# Calculated defect formation energy and density of states near the Fermi level for point defects in crystals that contain zirconium

For 8 point defects in crystals that contain zirconium the defect formation energy and density of states near the Fermi level were computed with PBEsol, using GPAW 26.7.0, and the results are listed below.

| crystal | crystal structure | defect | defect formation energy (eV) | DOS within 0.4 eV of the Fermi level (states/eV per atom) |
|---|---|---|---|---|
| ZrHf3C2N2 | I4/mmm | Hf vacancy (next to 2 C and 4 N), cell of 31 atoms | 5.204 | 0.185 |
| ZrHf2C3 | P-3m1 | Hf vacancy, cell of 23 atoms | 9.788 | 0.298 |
| ZrAl2Ga | I4/mmm | Al-on-Zr antisite, cell of 36 atoms | 2.895 | 0.322 |
| ZrTi2N3 | P-3m1 | Zr vacancy, cell of 23 atoms | 3.255 | 0.351 |
| ZrTiN2 | P4/mmm | Zr vacancy, cell of 31 atoms | 4.248 | 0.389 |
| ZrMo2 | cubic Laves | Mo-on-Zr antisite, cell of 24 atoms | 1.884 | 0.695 |
| Zr2Ti3 | Cm | Ti vacancy (site 4 of 6), cell of 29 atoms | 1.903 | 1.323 |
| ZrNb2 | cubic Laves | Zr-on-Nb antisite, cell of 24 atoms | 0.529 | 1.553 |

If you compare defect formation energies and densities of states near the Fermi level, the crystals with the higher defect formation energies mostly have the lower densities of states near the Fermi level. The Zr vacancy in ZrTiN2 goes against this. Its defect formation energy is higher than that of the Al-on-Zr antisite in ZrAl2Ga (4.248 eV against 2.895 eV), yet its density of states near the Fermi level is higher (0.389 states/eV per atom against 0.322 states/eV per atom).

The energies given are for neutral defects, taking the pure elements as the source and sink of atoms.